Computed density of states near the Fermi level, maximum shift of a host atom and outward shift of the neighbours of point defects in crystals that contain gold

Here we have 11 point defects in crystals that contain gold. Their density of states near the Fermi level, maximum shift of a host atom and outward shift of the neighbours were computed with PBEsol, using VASP.

| crystal | crystal structure | defect | DOS within 0.4 eV of the Fermi level (states/eV per atom) | max. shift of a host atom (Å) | mean outward shift of neighbours (Å) |
|---|---|---|---|---|---|
| InAuSb2 | P3m1 | In vacancy, cell of 35 atoms | 0.6 | 1.22 | -0.72 |
| Ni4CuAuSn2 | R-3m | Au vacancy, cell of 31 atoms | 0.6 | 0.08 | -0.05 |
| CdAuSn2 | P-3m1 | Au-on-Sn antisite, cell of 36 atoms | 0.4 | 0.49 | -0.17 |
| Li2Mg3Au | P-3m1 | Li-on-Mg antisite (14-fold site), cell of 36 atoms | 0.4 | 0.13 | -0.03 |
| Au5Sb | R32 | Sb vacancy, cell of 23 atoms | 0.3 | 0.12 | -0.09 |
| Li3Au | Fm-3m | Au-on-Li antisite (next to 4 Au and 4 Li), cell of 32 atoms | 0.3 | 0.09 | 0.04 |
| InAu3 | Pmmn | Au vacancy (site 1 of 2), cell of 31 atoms | 0.3 | 0.13 | -0.06 |
| AlGaAu | I-4m2 | Ga-on-Au antisite, +4.5% biaxial strain in the (001) plane, cell of 24 atoms | 0.3 | 0.08 | 0.04 |
| AgAu3 | Cu3Au type | Au-on-Ag antisite, cell of 32 atoms | 0.3 | 0.01 | 0.01 |
| LiInCuAu | F-43m | In-on-Au antisite, cell of 32 atoms | 0.3 | 0.07 | 0.03 |
| Ag6AuPd | P4/mmm | Pd-on-Au antisite, cell of 32 atoms | 0.3 | 0.02 | -0.02 |

If we split the table, the 3 crystals that contain indium average -0.25 Å in outward shift of the neighbours, the remaining ones -0.03 Å. As a rule, crystals with a larger maximum shift of a host atom here have a smaller outward shift of the neighbours, though not every pair follows it. The tendency does not hold for the Au-on-Li antisite in Li3Au and the Pd-on-Au antisite in Ag6AuPd. The maximum shift of a host atom is 0.09 Å for the Au-on-Li antisite in Li3Au and 0.02 Å for the Pd-on-Au antisite in Ag6AuPd, while the outward shift of the neighbours is 0.04 Å and -0.02 Å respectively, so the outward shift of the neighbours of the Au-on-Li antisite in Li3Au is larger.